### The maximum instantaneous d-shell moment and quasiparticle mass enhancement of crystals of two elements

The maximum instantaneous d-shell moment and quasiparticle mass enhancement of 8 crystals of two elements are listed below. They were computed with w2dynamics, using PBEsol+DMFT. The geometry of each crystal was relaxed beforehand, using r2SCAN. The DMFT results are for the paramagnetic state at 600 K. The column with the mean atomic mass is not a computed result. It is derived from the formula.

```
crystal  structure  max. instantaneous moment of a d shell (μB)  mean atomic mass (u)  mass enhancement
TiW3         Fm-3m                                        1.587                149.85              1.05
Al2Ru         Cmcm                                        1.386                 51.68              1.12
VMo2        I4/mmm                                        1.814                 80.95              1.15
NiAu     CsCl type                                        1.010                127.83              2.68
CrCo5         Amm2                                        2.150                 57.78              1.81
TiSi2         Fddd                                        1.638                 34.68              1.10
WMo          Fd-3m                                        1.729                139.90              1.05
Cr2Ga       I4/mmm                                        1.962                 57.91              1.35
```

No clear link between the maximum instantaneous d-shell moment and the mean atomic mass can be seen here. At the top of the range in maximum instantaneous d-shell moment stands CrCo5, with 2.150 μB. At the bottom stands NiAu, with 1.010 μB.